Computed lattice parameter b, density and Young's modulus of crystals of space group Immm

The following table holds the lattice parameter b, density and Young's modulus of 7 crystals of space group Immm. Each value was obtained from an EAM calculation in LAMMPS.

| crystal | b (Å) | density (g/cm³) | Young's modulus (GPa) |
|---|---|---|---|
| Ni5Pd2 | 3.56 | 9.839 | 149.0 |
| Co2NiCu2 | 3.58 | 8.894 | 176.0 |
| Ni2Pd | 3.60 | 9.981 | 136.9 |
| Pd3Pt2 | 3.91 | 16.048 | 177.5 |
| Ag2Mo | 4.26 | 9.968 | 91.9 |
| FeCoNi5Pt | 5.01 | 11.264 | 187.4 |
| CoNi5Pt2 | 5.11 | 13.355 | 182.2 |

Where the density is higher, the lattice parameter b is usually larger too. The tendency does not hold for Pd3Pt2 and FeCoNi5Pt. Although the density is higher for Pd3Pt2, at 16.048 g/cm³ compared with 11.264 g/cm³, its lattice parameter b of 3.91 Å is smaller than the 5.01 Å of FeCoNi5Pt. Among these crystals, Pd3Pt2 reaches the highest density. The crystal with the lowest density is Co2NiCu2.